Calculated mean nearest-neighbour distance and minimum direct gap of single layers

For each of 8 single layers, the table gives the mean nearest-neighbour distance and minimum direct gap, computed with RPBE using the SIESTA 5.4.2 code.

```
crystal  mean nearest-neighbour distance (Å)  minimum direct gap (eV)
BN                                     1.461                      4.5
Mg3CdO4                                2.042                      2.5
Zn3CdO4                                2.028                      2.2
PtSeS                                  2.487                      1.6
SnSeS                                  2.705                      1.4
BP                                     1.882                      1.0
BAs                                    1.985                      0.9
BSb                                    2.179                      0.4
```

For mean nearest-neighbour distance, SnSeS sits at the upper end of the table with 2.705 Å and BN at the lower end with 1.461 Å. Knowing the mean nearest-neighbour distance of a crystal in this table tells one little about its minimum direct gap.